Below are GFN1-xTB values of elastic constant C13 and mean nearest-neighbour distance for 13 crystals that contain carbon, all calculated with tblite 0.8.0.

| crystal | structure | C13 (GPa) | mean nearest-neighbour distance (Å) |
|---|---|---|---|
| NiC6 | P6/mmm | 41.2 | 1.56 |
| Ge3C | P-3m1 | 57.6 | 2.18 |
| Ge3C | P-6m2 | 51.2 | 2.14 |
| Ge4C | I-4m2 | 64.8 | 2.30 |
| Si5Ge3SnC3 | P3m1 | 67.8 | 2.11 |
| GeC | wurtzite | 61.9 | 2.00 |
| Ti4VC5 | R-3m | 175.2 | 2.11 |
| Ge5C7 | P3m1 | 13.3 | 1.79 |
| HfTi5CN5 | P3m1 | 144.0 | 2.09 |
| GeC3 | P-4m2 | 185.5 | 1.72 |
| Si3SnC4 | P3m1 | 80.7 | 1.93 |
| Si3Ge3SnC | R3m | 73.2 | 2.21 |
| SiC3 | P-4m2 | 212.7 | 1.70 |

- No clear trend connects mean nearest-neighbour distance with elastic constant C13 in this set.
- SiC3 has the highest elastic constant C13 (212.7 GPa) and Ge5C7 the lowest elastic constant C13 (13.3 GPa).
- Averaged over the 8 crystals that contain germanium, the elastic constant C13 is 71.9 GPa, against 130.8 GPa for the rest.

The calculations say nothing about whether every one of these crystals can be made. Some are purely hypothetical.